# Calculated formation energy, mean nearest-neighbour distance and density of crystals of space group Pm

The 7 crystals of space group Pm in the table below are compared by their formation energy, mean nearest-neighbour distance and density, which were computed with MACE at the MACE-MPA-0+D3(BJ) level. It should be said that the mean atomic mass does not come from the calculations but simply from the formula of each crystal.

| crystal | formation energy (eV/atom) | mean nearest-neighbour distance (Å) | density (g/cm³) | mean atomic mass (u) |
|---|---|---|---|---|
| Zr2TiPb3O9 | -2.588 | 2.0647 | 7.70 | 66.4 |
| ZrHfS6 | -1.370 | 2.3369 | 4.74 | 57.8 |
| Si2GeN4 | -0.917 | 1.7464 | 3.97 | 26.4 |
| Y2AlGaIn2N6 | -0.730 | 2.2037 | 6.82 | 49.0 |
| W3MoTe3SeS4 | -0.573 | 2.4969 | 8.40 | 103.1 |
| Cd4Te3Se | -0.406 | 2.7472 | 5.65 | 113.9 |
| Bi3SbTe4Se2 | -0.283 | 2.9942 | 7.45 | 141.7 |

The mean nearest-neighbour distance and the mean atomic mass appear to be linked, since a larger mean nearest-neighbour distance generally comes with a higher mean atomic mass in this set. An example that breaks the trend is ZrHfS6, whose mean nearest-neighbour distance of 2.3369 Å is larger than the 2.0647 Å of Zr2TiPb3O9, but whose mean atomic mass of 57.8 u is lower than the 66.4 u of Zr2TiPb3O9. The two ends of the range of mean nearest-neighbour distance are Bi3SbTe4Se2, with the largest mean nearest-neighbour distance of 2.9942 Å, and Si2GeN4, with the smallest mean nearest-neighbour distance of 1.7464 Å. However, such calculations say nothing about whether all of these crystals can be made, and some exist only as theoretical structures.